This table holds lattice parameter c and mean nearest-neighbour distance of 12 crystals of space group I-4. None of it is measured. I calculated everything with r2SCAN+SOC in the unnamed plane-wave code.

| crystal | c (Å) | mean nearest-neighbour distance (Å) |
|---|---|---|
| In2CuAgSe4 | 11.8818 | 2.5019 |
| HfZnCu2Se4 | 11.4146 | 2.4441 |
| ZnAg2SnS4 | 10.8628 | 2.4021 |
| MgCuAgSiSe4 | 11.2675 | 2.3930 |
| In2CuAgS4 | 11.3529 | 2.3871 |
| GaAuSnS4 | 10.4346 | 2.3403 |
| LiGaSnS4 | 10.1775 | 2.3248 |
| TlCu2BSe4 | 10.9826 | 2.2504 |
| InCu2BSe4 | 10.8365 | 2.2405 |
| GaCu2BSe4 | 10.4556 | 2.2106 |
| AlCu2BSe4 | 10.4444 | 2.2085 |
| MgSi2GeN4 | 7.8656 | 1.8679 |

In2CuAgSe4 has the largest lattice parameter c in the table, 11.8818 Å. MgSi2GeN4 has the smallest, 7.8656 Å. A larger mean nearest-neighbour distance tends to go with a larger lattice parameter c, though not in every case. One exception: GaAuSnS4 has a larger mean nearest-neighbour distance than InCu2BSe4, 2.3403 Å against 2.2405 Å, but its lattice parameter c is smaller, 10.4346 Å against 10.8365 Å. I also find LiGaSnS4 and GaCu2BSe4 out of line. With 2.3248 Å for LiGaSnS4 and 2.2106 Å for GaCu2BSe4, LiGaSnS4 has the larger mean nearest-neighbour distance. Its lattice parameter c, 10.1775 Å, is still smaller than that of GaCu2BSe4, 10.4556 Å. Replacing one element by the next in its group raises the lattice parameter c each time: AlCu2BSe4 10.4444 Å, GaCu2BSe4 10.4556 Å, InCu2BSe4 10.8365 Å, TlCu2BSe4 10.9826 Å.